# Crystals of space group I-4m2: elastic constant C12 and shear modulus

The elastic constant C12 and shear modulus shown here for 10 crystals of space group I-4m2 were not measured but calculated, with MACE-MPA-0 as implemented in MACE.

\begin{tabular}{lrr}
\hline
crystal & C12 (GPa) & shear modulus (GPa) \\
\hline
Cs2INO8 & 6.6 & 4.88 \\
Cd5TeSe4 & 21.8 & 12.91 \\
In2CuBiSe2 & 31.8 & 14.61 \\
Zn4HgS5 & 28.8 & 26.98 \\
Ga3Sb2P & 21.4 & 29.26 \\
CaCoNiAs2 & 38.1 & 32.49 \\
BaNiCuP2 & 22.6 & 35.79 \\
ThGaSi & 94.1 & 59.23 \\
TaNbAl2O8 & 115.3 & 65.10 \\
LuNbSiGeO8 & 75.6 & 80.91 \\
\hline
\end{tabular}

A tendency was apparent for the shear modulus to be higher in crystals whose elastic constant C12 was higher. An exception to this tendency was In2CuBiSe2: its elastic constant C12 was higher than that of Ga3Sb2P (31.8 GPa against 21.4 GPa), yet its shear modulus was lower (14.61 GPa against 29.26 GPa).